## Table of electron affinity, ionisation energy and minimum direct gap for films with (100) faces

The values in this table are calculated electron affinity, ionisation energy and minimum direct gap for 9 films with (100) faces, obtained with LAK as implemented in VASP 6.6.1. The crystal structures were relaxed beforehand with r2SCAN.

| crystal | crystal structure | film | electron affinity (eV) | ionisation energy (eV) | minimum direct gap (eV) |
|---|---|---|---|---|---|
| Si5Ge(100) | Imm2 | 3.9 Å, H-capped | 2.673 | 5.315 | 2.6 |
| Sc3InN4(100) | I4/mmm | 4.5 Å | 2.460 | 4.118 | 1.7 |
| Ag3PS4(100) | Pmn2_1 | 11.3 Å | 3.511 | 5.910 | 2.4 |
| KMgBi(100) | P4/nmm | 12.2 Å | 3.036 | 3.536 | 0.5 |
| Si3Sn(100) | C2/m | 9.9 Å, H-capped | 3.371 | 4.905 | 1.5 |
| Li2GeO3(100) | Cmc2_1 | 4.8 Å | 1.930 | 6.402 | 4.5 |
| Li2CN2(100) | I4/mmm | 3.7 Å | 1.314 | 5.122 | 3.8 |
| InAlN2(100) | Pna2_1 | 8.6 Å | 4.028 | 5.430 | 1.5 |
| In3SbAsP(100) | Imm2 | 6.5 Å | 4.375 | 4.877 | 0.9 |

The minimum direct gap and the electron affinity tend to move in opposite directions: a larger minimum direct gap usually goes with a smaller electron affinity. Compare InAlN2(100) and KMgBi(100): the minimum direct gap is 1.5 eV for InAlN2(100) and 0.5 eV for KMgBi(100), while the electron affinity is 4.028 eV and 3.036 eV. So the crystal with the larger minimum direct gap here has the larger electron affinity.

Splitting the table gives a mean electron affinity of 3.621 eV for the 3 crystals that contain indium and 2.639 eV for all others. In3SbAsP(100) has the largest electron affinity, 4.375 eV, while Li2CN2(100) has the smallest, 1.314 eV.